### Films that contain oxygen, surface energy, electron affinity, ionisation energy and band gap from calculation

The table lists the surface energy, electron affinity, ionisation energy and band gap of 14 films that contain oxygen, calculated with HSE06 in VASP 6.6.1.

<table>
<tr><th>crystal</th><th>crystal structure</th><th>film</th><th>surface energy (J/m²)</th><th>electron affinity (eV)</th><th>ionisation energy (eV)</th><th>band gap (eV)</th></tr>
<tr><td>Ba4P2O(110)</td><td>Cmce</td><td>16.2 Å</td><td>0.54</td><td>1.31</td><td>2.81</td><td>1.497</td></tr>
<tr><td>CaO2(010)</td><td>C2/c</td><td>8.9 Å</td><td>1.39</td><td>1.13</td><td>4.31</td><td>3.179</td></tr>
<tr><td>Li2O(010)</td><td>Pnma</td><td>9.3 Å</td><td>0.85</td><td>0.94</td><td>4.70</td><td>3.755</td></tr>
<tr><td>GaBiO3(001)</td><td>Pcca</td><td>14.9 Å</td><td>1.36</td><td>2.40</td><td>5.43</td><td>3.031</td></tr>
<tr><td>AlWO4(110)</td><td>C2/m</td><td>9.7 Å</td><td>1.51</td><td>3.86</td><td>6.13</td><td>2.267</td></tr>
<tr><td>YTaO4(110)</td><td>C2/c</td><td>9.5 Å</td><td>1.11</td><td>1.06</td><td>6.24</td><td>5.184</td></tr>
<tr><td>CaAl2O4(010)</td><td>P2_1/m</td><td>3.8 Å</td><td>0.92</td><td>1.28</td><td>6.37</td><td>5.085</td></tr>
<tr><td>MgGeO3(10-11)</td><td>R-3</td><td>16.4 Å</td><td>1.70</td><td>2.72</td><td>7.05</td><td>4.332</td></tr>
<tr><td>ZrO2(110)</td><td>P2_1/c</td><td>7.3 Å</td><td>1.30</td><td>1.63</td><td>7.06</td><td>5.434</td></tr>
<tr><td>CdSnO3(11-20)</td><td>R3c</td><td>11.1 Å</td><td>1.19</td><td>5.25</td><td>7.48</td><td>2.224</td></tr>
<tr><td>Ga2O3(100)</td><td>Pbcn</td><td>14.7 Å</td><td>1.21</td><td>3.46</td><td>7.56</td><td>4.094</td></tr>
<tr><td>ScHfTaO6(100)</td><td>P4_2nm</td><td>9.6 Å</td><td>1.23</td><td>3.58</td><td>8.86</td><td>5.286</td></tr>
<tr><td>Ta2ZnO6(001)</td><td>P4_2/mnm</td><td>4.6 Å</td><td>2.72</td><td>6.71</td><td>9.03</td><td>2.317</td></tr>
<tr><td>ZnMoO4(110)</td><td>P2/c</td><td>7.2 Å</td><td>0.46</td><td>4.97</td><td>9.06</td><td>4.089</td></tr>
</table>

The data show a general trend of ionisation energy rising with electron affinity. Compared with ZrO2(110), AlWO4(110) has a larger electron affinity (3.86 eV against 1.63 eV), while its ionisation energy is lower (6.13 eV against 7.06 eV).

Another exception concerns Ba4P2O(110) and YTaO4(110). Although Ba4P2O(110) has the larger electron affinity of the two (1.31 eV against 1.06 eV), the ionisation energy of Ba4P2O(110) is lower (2.81 eV against 6.24 eV). Ta2ZnO6(001) has the largest electron affinity in the table (6.71 eV), and Li2O(010) has the smallest electron affinity (0.94 eV).